Computed change in volume per atom and distance to the site's neighbours for antimony-doped crystals

For 10 antimony-doped crystals, the table gives the change in volume per atom and distance to the site's neighbours obtained from GFN1-xTB calculations in tblite.

```
crystal   crystal structure                                                                defect  change in volume (%)  mean distance to neighbours (Å)
Si5SnC6                  R3                                            Sb-doped, cell of 48 atoms                   1.0                            2.275
BeTe            zinc blende                                            Sb-doped, cell of 32 atoms                  −0.5                            2.415
Al3AsP2                P3m1                                            Sb-doped, cell of 48 atoms                   0.5                            2.581
Si5Ge3                 P3m1    Sb-doped, −3% biaxial strain in the (0001) plane, cell of 32 atoms                   0.9                            2.608
SiGe                   Imm2   Sb-doped, +1.2% biaxial strain in the (110) plane, cell of 32 atoms                   0.5                            2.631
Si7Sn                 I-42m                                            Sb-doped, cell of 32 atoms                  −0.4                            2.667
SiGe11                   Cm                                            Sb-doped, cell of 24 atoms                   1.1                            2.674
Si7Ge                  R-3m  Sb-doped, +0.8% biaxial strain in the (0001) plane, cell of 32 atoms                   1.4                            2.740
In5As2P3                R3m                                            Sb-doped, cell of 30 atoms                   1.1                            2.785
Nb                      bcc                                            Sb-doped, cell of 54 atoms                  −1.6                            2.962
```

- Of all entries, Sb-doped Si7Ge shows the largest change in volume per atom and Sb-doped Nb the smallest, with 1.4 % and −1.6 % respectively.
- No clear link between the distance to the site's neighbours and the change in volume per atom appears among these crystals.
- Nearly equal in distance to the site's neighbours, at 2.667 Å and 2.674 Å, Sb-doped Si7Sn and Sb-doped SiGe11 still differ clearly in change in volume per atom, at −0.4 % and 1.1 %.
- On average, the change in volume per atom is 1.0 % for the 4 crystals that contain germanium and 0.0 % for the rest.